Crystals that contain oxygen: elastic constant C11 and shear modulus

Here are 11 crystals that contain oxygen with their elastic constant C11 and shear modulus. The values were calculated with PET-OMAD-S, using UPET 0.3.1.

```
crystal,structure,C11 (GPa),shear modulus (GPa)
ScAlO3,R3c,372,100
La3Ge2N3O4,I-4m2,337,105
Rb2NbVO6,Fm-3m,333,116
BaSnO3,cubic perovskite,276,95
In2O3,R-3c,275,63
NaSb3O9,P6/mmm,275,61
LiPtClO6,P312,272,28
GaCuO2,P6_3/mmc,235,55
CuScO2,R-3m,202,32
Rb2MoO4,spinel,71,19
CsO2,I4/mmm,32,6
```

The elastic constant C11 and the shear modulus mostly move together in this table, with a higher elastic constant C11 usually meaning a higher shear modulus. The tendency does not hold for ScAlO3 and Rb2NbVO6. Although ScAlO3 has a higher elastic constant C11 (372 GPa against 333 GPa), its shear modulus (100 GPa) is lower than that of Rb2NbVO6 (116 GPa). BaSnO3 and LiPtClO6 have nearly the same elastic constant C11 (276 GPa and 272 GPa), but their shear modulus differs clearly: 95 GPa against 28 GPa. Of the crystals in the table, ScAlO3 has the highest elastic constant C11 (372 GPa) and CsO2 the lowest elastic constant C11 (32 GPa).